The following table contains lattice parameter a and elastic constant C12 for 8 crystals of space group R-3 that contain oxygen. The values were calculated with SIESTA 5.4.2 at the PBE level. Whether each of these crystals can actually be made is not shown by such calculations, and some are known only on paper.

| crystal | a (Å) | C12 (GPa) |
|---|---|---|
| Ir3RuO8 | 6.95 | 201.23 |
| Sc2SnPbO6 | 5.76 | 98.86 |
| Ti2SnPbO6 | 5.57 | 86.37 |
| SnPbBi2O6 | 6.36 | 70.45 |
| KSbO3 | 5.56 | 69.01 |
| Li2TaAsO6 | 5.08 | 59.88 |
| Li2TaSbO6 | 5.24 | 56.84 |
| Li2MgC2O6 | 4.75 | 19.14 |

Among the crystals listed, Ir3RuO8 has the highest elastic constant C12, at 201.23 GPa, and Li2MgC2O6 the lowest, at 19.14 GPa. The elastic constant C12 is mostly higher where the lattice parameter a is larger. Against this trend, the elastic constant C12 of SnPbBi2O6 (70.45 GPa) is lower than that of Sc2SnPbO6 (98.86 GPa), even though the lattice parameter a of SnPbBi2O6 (6.36 Å) is larger than that of Sc2SnPbO6 (5.76 Å).